Films with (100) faces that contain oxygen: net spin moment per atom and density of states near the Fermi level

I ran PBEsol calculations in VASP for 15 films with (100) faces that contain oxygen. The table gives their net spin moment per atom and density of states near the Fermi level.

| crystal | crystal structure | film | net moment per atom (μB) | DOS within 0.2 eV of the Fermi level (states/eV per atom) |
|---|---|---|---|---|
| Mg3ZnCuO5(100) | – | 9 Å, Cu at the surface | 0.04 | 0.654 |
| NbVO4(100) | Imm2 | 7.9 Å | 0.33 | 0.277 |
| La2Co2Se2O3(100) | I4/mmm | 6.0 Å | 0.44 | 0.490 |
| Li4VNiO4F2(100) | – | 9 Å, Ni at the surface | 0.16 | 0.330 |
| CaRuO3(100) | Pnma | 8.3 Å | 0.32 | 0.573 |
| VMnO4(100) | Cmmm | 6.3 Å | 0.60 | 0.415 |
| VCuTeO(100) | P4/nmm | 7.2 Å | 0.31 | 0.583 |
| CoCuO4(100) | Cmmm | 12.1 Å | 0.24 | 0.754 |
| Nd2CuO4(100) | I4/mmm | 3.9 Å | 0.71 | 1.751 |
| VO2(100) | rutile | 4.5 Å | 0.33 | 0.390 |
| TiVO4(100) | I-4m2 | 3.7 Å | 0.10 | 0.554 |
| SrFe2O3(100) | Cmmm | 5.8 Å | 1.11 | 0.633 |
| Ru3W3S2O10(100) | – | 10 Å, S at the surface | 0.12 | 0.379 |
| NbFeO4(100) | Cmmm | 6.5 Å | 0.73 | 0.489 |
| HfVO4(100) | Cmmm | 13.1 Å | 0.17 | 0.185 |

- Density of states near the Fermi level and net spin moment per atom don't seem to be related here in any clear way.
- The density of states near the Fermi level ranges from 0.185 states/eV per atom for HfVO4(100) to 1.751 states/eV per atom for Nd2CuO4(100).
- The mean density of states near the Fermi level is 0.935 states/eV per atom for the 4 crystals that contain copper. It is 0.429 states/eV per atom for all others.